## Results for crystals of space group R-3m that contain chlorine: band gap and maximum atomic spin moment

This table gives the band gap and maximum atomic spin moment for 7 crystals of space group R-3m that contain chlorine. The values come from calculations with PBEsol, done in GPAW. The mean atomic mass in the table was not calculated. It is taken from the formula.

| crystal | mean atomic mass (u) | band gap (eV) | max. spin moment of an atom (μB) |
|---|---|---|---|
| CsCoCl3 | 60 | 0.000 | 2.43 |
| K4VBiCl12 | 47 | 0.000 | 0.62 |
| BaCuCl2F2 | 52 | 0.000 | 0.46 |
| Cr2SbCl | 65 | 0.000 | 3.45 |
| Cs4NiAs2Cl12 | 61 | 0.791 | 1.38 |
| CsMnCl3 | 59 | 0.972 | 4.32 |
| Cs4MnAs2Cl12 | 61 | 1.642 | 4.20 |

The maximum atomic spin moment is largest for CsMnCl3, with 4.32 μB. It is smallest for BaCuCl2F2, with 0.46 μB. Most crystals with a larger band gap also have a larger maximum atomic spin moment. The rule is not strict. Cs4NiAs2Cl12 does not fit the pattern when set beside Cr2SbCl. Its band gap is larger (0.791 eV against 0.000 eV). Its maximum atomic spin moment is smaller (1.38 μB against 3.45 μB). The 4 crystals that contain caesium have a mean maximum atomic spin moment of 3.08 μB. For the others, the mean is 1.51 μB.